The table below lists the formation energy, density and transverse speed of sound of 12 crystals that contain indium, which I calculated with PET-OMAD-S in UPET.

\begin{tabular}{lrrrr}
\hline
crystal & structure & formation energy (eV/atom) & density (g/cm³) & transverse speed of sound (km/s) \\
\hline
Y2AlInN4 & P2/m & -1.1063 & 6.32 & 3.7 \\
Ti3InC & Pm-3m & -0.6300 & 6.07 & 3.6 \\
AlGa3InN5 & R3m & -0.6060 & 5.83 & 3.9 \\
Al3In2As2P3 & R3m & -0.3606 & 3.94 & 2.9 \\
Al2In2SbAs2P & C2 & -0.2636 & 4.67 & 2.5 \\
Lu2ScIn9 & P-3m1 & -0.3675 & 8.66 & 1.6 \\
Sc4AlInN6 & Pmmm & -1.5128 & 5.12 & 5.1 \\
InCuSn & P4mm & 0.0984 & 8.07 & 0.8 \\
AlGaIn4As2P4 & Cm & -0.2679 & 4.69 & 2.6 \\
AlIn2AsP2 & I-4m2 & -0.2989 & 4.45 & 2.6 \\
AlIn5N6 & P3m1 & -0.2014 & 6.46 & 2.9 \\
AlGa4InN6 & P3 & -0.6487 & 5.91 & 3.9 \\
\hline
\end{tabular}

I obtain the highest transverse speed of sound for Sc4AlInN6, with 5.1 km/s, and the lowest for InCuSn, with 0.8 km/s. Looking at the transverse speeds of sound and formation energies together, a higher transverse speed of sound is mostly accompanied by a lower formation energy.

For AlIn5N6 and Lu2ScIn9, the trend is reversed: AlIn5N6 has the higher transverse speed of sound of the two (2.9 km/s and 1.6 km/s), but the formation energy of AlIn5N6 (-0.2014 eV/atom) is higher than that of Lu2ScIn9 (-0.3675 eV/atom). The mean transverse speed of sound is 3.9 km/s among the 5 crystals that contain nitrogen and 2.4 km/s among the others.